Calculations with PET-OMAD-S, performed in UPET 0.3.1, provide the density and volume per atom of the 11 crystals of three elements tabulated below. No calculation is involved in the mean atomic mass, which is fixed by the chemical formula.

| crystal | mean atomic mass (u) | density (g/cm³) | volume per atom (Å³) |
|---|---|---|---|
| TiRuTe (half-Heusler) | 92 | 8.19 | 18.7 |
| YInCu2 (Heusler) | 83 | 7.86 | 17.5 |
| HfSn3O8 (Immm) | 55 | 7.48 | 12.3 |
| In2HgTe4 (I-42m) | 134 | 6.54 | 34.1 |
| ZnAl2Pd (Heusler) | 56 | 6.49 | 14.4 |
| ZnCdO2 (Pmc2_1) | 52 | 6.30 | 13.8 |
| NaLiGe2 (C2) | 44 | 3.61 | 20.1 |
| Na3NbO8 (I-42m) | 24 | 3.26 | 12.3 |
| GaPO4 (I-4) | 27 | 3.02 | 15.1 |
| Al4SbP3 (Amm2) | 40 | 2.99 | 22.4 |
| Na6CS (Pmmm) | 23 | 1.43 | 26.4 |

For the crystals considered here, the density and the volume per atom vary largely independently of each other. The relation used throughout is that density is the ratio of mean atomic mass to volume per atom. A factor of 1.6605 converts from u per Å³ to g/cm³. The 4 crystals that contain oxygen have a mean volume per atom of 13.4 Å³, compared with 21.9 Å³ for the remaining ones.